Computed ionisation energy, minimum direct gap and electron affinity across films that contain oxygen

We calculate ionisation energy, minimum direct gap and electron affinity for 12 films that contain oxygen with revPBE, using SIESTA, and list them below. A prior relaxation with PBEsol supplies the structures used here.

```
crystal,crystal structure,film,ionisation energy (eV),minimum direct gap (eV),electron affinity (eV)
LuYO3(11-20),P3m1,5.4 Å,3.404,2.8,0.796
Lu2Si2O7(110),C2/m,10.6 Å,6.346,4.4,1.937
Na2LiN3O6(010),Imm2,10.3 Å,4.933,2.5,2.551
Sr2HfSnO6(100),I4/m,11.4 Å,5.607,2.8,2.814
MgSiO3(001),C2/m,16.5 Å,5.784,2.9,2.910
HfSiO4(100),Pmn2_1,4.5 Å,6.165,3.2,3.125
Sc2O3(0001),R-3c,7.1 Å,8.202,5.0,3.311
HfTiO4(010),P2_12_12,7.6 Å,6.175,2.7,3.518
InHO2(100),Pmn2_1,9.9 Å,6.269,1.8,4.471
Si5S2O8(10-10),–,"7 Å, S at the surface",6.362,1.3,5.083
SiGeO4(001),P-42_1m,11.2 Å,6.139,0.9,5.243
SnO2(001),rutile,4.8 Å,5.822,0.7,5.354
```

The largest minimum direct gap belongs to Sc2O3(0001) (5.0 eV), the smallest to SnO2(001) (0.7 eV). Sorting by electron affinity roughly reverses the order by minimum direct gap: the larger the electron affinity, the smaller the minimum direct gap, on the whole. Compare Sc2O3(0001) with LuYO3(11-20): the electron affinity of Sc2O3(0001) is larger at 3.311 eV (against 0.796 eV), but its minimum direct gap of 5.0 eV is larger than the 2.8 eV of LuYO3(11-20). HfSiO4(100) and Na2LiN3O6(010) likewise go against the tendency. The electron affinity of HfSiO4(100) is larger (3.125 eV against 2.551 eV), while its minimum direct gap is larger (3.2 eV against 2.5 eV for Na2LiN3O6(010)).